## A table of defect formation energy and maximum gap near the Fermi level for point defects in crystals that contain germanium

All of the numbers in the following table come from calculations with r2SCAN, run in VASP 6.6.1. They give the defect formation energy and maximum gap near the Fermi level of 11 point defects in crystals that contain germanium.

```
crystal      crystal structure                                             defect  defect formation energy (eV)  max. gap near the Fermi level (eV)
SiGeO4                    Cmmm                       Si vacancy, cell of 23 atoms                          15.1                                 3.8
Cd2GeSnO6                   R3                       Ge vacancy, cell of 39 atoms                          12.2                                 1.6
Ba2ZnGe2O7             P-42_1m                       Ba vacancy, cell of 23 atoms                          10.8                                 3.7
Si3Ge2SnN8                  Pm         Ge vacancy (site 2 of 2), cell of 27 atoms                           8.9                                 1.4
Zn4Si3GeN8                  P1          N vacancy (site 2 of 8), cell of 31 atoms                           4.4                                 1.7
Si2GeN4                 P2_1/m          N vacancy (site 2 of 4), cell of 27 atoms                           4.0                                 1.1
BaLiAgGeSe4                I-4                Se-on-Ge antisite, cell of 32 atoms                           2.7                                 1.2
GeAsSe                       –  Ge vacancy (site 1 of 2), sheet, cell of 23 atoms                           2.6                                 0.9
Ge2TeSe                   P3m1         Ge vacancy (site 6 of 6), cell of 35 atoms                           0.5                                 0.6
SiGeSn2O8                 Immm                Ge-on-Sn antisite, cell of 24 atoms                           0.2                                 1.9
SiGe               zinc blende                Ge-on-Si antisite, cell of 32 atoms                           0.0                                 0.8
```

If we sort the table by defect formation energy, the Si vacancy in SiGeO4 comes out on top with 15.1 eV, and the Ge-on-Si antisite in SiGe sits at the bottom with 0.0 eV. The maximum gap near the Fermi level and the defect formation energy generally go up together here: where the maximum gap near the Fermi level is larger, the defect formation energy is usually higher too. We should not expect the rule to hold for every pair. For the Ge-on-Sn antisite in SiGeSn2O8 and the N vacancy in Si2GeN4, the maximum gap near the Fermi level values are 1.9 eV and 1.1 eV, so the Ge-on-Sn antisite in SiGeSn2O8 has the larger one, but the defect formation energy values are 0.2 eV and 4.0 eV, and the defect formation energy of the Ge-on-Sn antisite in SiGeSn2O8 is lower. If we separate the crystals that contain oxygen from the others, we find a mean defect formation energy of 9.6 eV for these 4 and 3.3 eV for the remaining ones.